## Calculated transverse speed of sound, density and elastic constant C33 of crystals of space group P-6m2 that contain silver

The values in the table come from PET-OMat-S calculations in UPET and give the transverse speed of sound, density and elastic constant C33 of 9 crystals of space group P-6m2 that contain silver.

| crystal | transverse speed of sound (km/s) | density (g/cm³) | C33 (GPa) |
|---|---|---|---|
| In2AgAuPd2 | 1.075 | 11.28 | 163 |
| TiGa2Ag | 2.669 | 7.28 | 183 |
| Al2NiAg | 2.517 | 6.26 | 206 |
| In3Ni6CuAg2 | 2.064 | 8.33 | 194 |
| Al2NiAgSn2 | 1.214 | 6.40 | 75 |
| CoCu2Ag | 2.146 | 9.20 | 210 |
| TiAl2Ag | 3.248 | 5.23 | 179 |
| NdFeAgSi3 | 2.174 | 6.55 | 257 |
| CoCuAg2 | 1.950 | 9.54 | 184 |

The density is highest for In2AgAuPd2, at 11.28 g/cm³, and lowest for TiAl2Ag, at 5.23 g/cm³. The transverse speed of sound and the density largely run against each other: a higher transverse speed of sound usually comes with a lower density. Compared with Al2NiAgSn2, CoCu2Ag has a higher transverse speed of sound, 2.146 km/s against 1.214 km/s, but a density that is higher, 9.20 g/cm³ against 6.40 g/cm³. The 3 crystals that contain aluminium have a mean density of 5.96 g/cm³, the others a mean of 8.70 g/cm³.